**Calculated lattice parameter c, density and mean nearest-neighbour distance for crystals of the CdI2 type**

For 16 crystals of the CdI2 type, lattice parameter c, density and mean nearest-neighbour distance were calculated with PET-OMat-S+D3(BJ) in UPET. The table sums up what came out. Keep in mind that the mean atomic mass is taken from the formula rather than calculated.

```
crystal   c (Å)  density (g/cm³)  mean nearest-neighbour distance (Å)  mean atomic mass (u)
PtO2     4.1957            10.50                                2.045                 75.69
SiO2     4.4577             3.57                                1.802                 20.03
SnO2     4.5904             6.07                                2.116                 50.24
PtS2     4.6899             8.32                                2.391                 86.40
VCl2     5.5574             3.24                                2.471                 40.61
BaCl2    5.6253             3.13                                3.086                 69.41
ZrS2     5.7044             3.94                                2.557                 51.78
HfS2     5.7271             6.25                                2.537                 80.87
BeCl2    5.7539             2.55                                2.248                 26.64
MgCl2    5.8080             2.40                                2.503                 31.74
SiS2     5.8119             2.84                                2.300                 30.74
SnSe2    6.0240             5.95                                2.733                 92.22
ZrSe2    6.0307             5.66                                2.687                 83.06
SiSe2    6.1247             4.80                                2.465                 62.01
MgI2     6.8209             4.60                                2.910                 92.70
PbI2     6.9729             6.11                                3.238                153.67
```

For mean nearest-neighbour distance, the range runs from 1.802 Å for SiO2 up to 3.238 Å for PbI2. Sorting by mean atomic mass mostly sorts by mean nearest-neighbour distance as well: crystals with a higher mean atomic mass generally show a larger mean nearest-neighbour distance. PtO2 goes against this: its mean atomic mass is higher than that of MgCl2 (75.69 u against 31.74 u), yet its mean nearest-neighbour distance is smaller (2.045 Å against 2.503 Å). The mean nearest-neighbour distance climbs steadily through SiO2 1.802 Å, SiS2 2.300 Å, SiSe2 2.465 Å, as one element moves down its group.